The data set covers 14 crystals that contain germanium. For each of them it gives the formation energy and density of states near the Fermi level, calculated with PBEsol using SIESTA 5.4.2.

```
crystal      structure  formation energy (eV/atom)  DOS within 0.2 eV of the Fermi level (states/eV per atom)
Hf3Co3SiGe2      P-62m                       -0.75                                                      0.711
LaCo2Ge2        I4/mmm                       -0.58                                                      0.908
CoNi3Si2Ge2         Pm                       -0.44                                                      0.288
Ni3PdSi2Ge2         Pm                       -0.44                                                      0.297
HfNiSiGe            Pm                       -0.40                                                      0.516
NiPtGe2         P2_1/m                       -0.39                                                      0.351
Co2Ni2SiGe        P3m1                       -0.37                                                      0.779
Li3Ge            Fm-3m                       -0.36                                                      0.321
Li2AgGe          F-43m                       -0.35                                                      0.265
LiLaCu4Ge4        P4mm                       -0.23                                                      0.432
LiAg5Ge2            Pm                       -0.06                                                      0.269
GeSn2Pb           Pmm2                        0.15                                                      0.138
Si2GeC              Cm                        0.18                                                      0.126
GePb2C          Pmn2_1                        0.99                                                      0.146
```

A higher formation energy usually comes with a lower density of states near the Fermi level in this table, with some exceptions. Against this tendency, LiLaCu4Ge4 has a higher formation energy than CoNi3Si2Ge2 (-0.23 eV/atom against -0.44 eV/atom) but a higher density of states near the Fermi level (0.432 states/eV per atom against 0.288 states/eV per atom). With a formation energy of -0.37 eV/atom against -0.44 eV/atom for Ni3PdSi2Ge2, Co2Ni2SiGe has the higher formation energy of the two. Here too the tendency fails, since the density of states near the Fermi level of Co2Ni2SiGe (0.779 states/eV per atom) is higher than that of Ni3PdSi2Ge2 (0.297 states/eV per atom). Of the entries, 4 contain cobalt. Their mean formation energy is -0.54 eV/atom, while the remaining crystals average -0.09 eV/atom. At the top end of the formation energy range stands GePb2C with 0.99 eV/atom. The bottom end is Hf3Co3SiGe2 with -0.75 eV/atom.

Some of these crystals exist only on paper. The calculations do not tell whether all of them can be made.